PBE calculations with Quantum ESPRESSO 7.5 were performed for 10 crystals of four elements, and the resulting bulk modulus and transverse speed of sound are given in the table. The mean atomic mass column is determined by the formula of each crystal, not by the calculations.

```json
[
  {"crystal": "LaLuSO2 (P3m1)", "mean atomic mass (u)": 75.6, "bulk modulus (GPa)": 41.13, "transverse speed of sound (km/s)": 1.693},
  {"crystal": "MgZn2CdTe4 (P3m1)", "mean atomic mass (u)": 97.2, "bulk modulus (GPa)": 38.40, "transverse speed of sound (km/s)": 1.788},
  {"crystal": "Cs2Ca2BrCl5 (I4/mmm)", "mean atomic mass (u)": 60.3, "bulk modulus (GPa)": 22.96, "transverse speed of sound (km/s)": 2.077},
  {"crystal": "ZrTiPb2O6 (P4mm)", "mean atomic mass (u)": 64.9, "bulk modulus (GPa)": 70.37, "transverse speed of sound (km/s)": 2.101},
  {"crystal": "Ca2WMoO8 (I-4)", "mean atomic mass (u)": 40.7, "bulk modulus (GPa)": 72.95, "transverse speed of sound (km/s)": 2.578},
  {"crystal": "Rb2CaMgF6 (Fm-3m)", "mean atomic mass (u)": 34.9, "bulk modulus (GPa)": 55.34, "transverse speed of sound (km/s)": 2.985},
  {"crystal": "NaLiTa2O4 (P-3m1)", "mean atomic mass (u)": 57.0, "bulk modulus (GPa)": 158.18, "transverse speed of sound (km/s)": 3.378},
  {"crystal": "Al2GaAs2P (I-4m2)", "mean atomic mass (u)": 50.8, "bulk modulus (GPa)": 69.94, "transverse speed of sound (km/s)": 3.387},
  {"crystal": "V4Co4Si3Sn (P-43m)", "mean atomic mass (u)": 53.5, "bulk modulus (GPa)": 179.92, "transverse speed of sound (km/s)": 3.800},
  {"crystal": "YSc2AlN4 (Cmmm)", "mean atomic mass (u)": 32.7, "bulk modulus (GPa)": 190.98, "transverse speed of sound (km/s)": 5.106}
]
```

With 5.106 km/s, the transverse speed of sound of YSc2AlN4 is the highest in the set. The lowest transverse speed of sound, 1.693 km/s, is calculated for LaLuSO2. A broad positive correlation between transverse speed of sound and bulk modulus is observed, with a higher transverse speed of sound mostly going together with a higher bulk modulus. One counterexample is found in Cs2Ca2BrCl5, whose transverse speed of sound is higher than that of LaLuSO2 (2.077 km/s against 1.693 km/s) while its bulk modulus is lower (22.96 GPa against 41.13 GPa). Although the transverse speeds of sound of NaLiTa2O4 and Al2GaAs2P are almost equal, at 3.378 km/s and 3.387 km/s, their bulk moduli differ markedly, at 158.18 GPa and 69.94 GPa.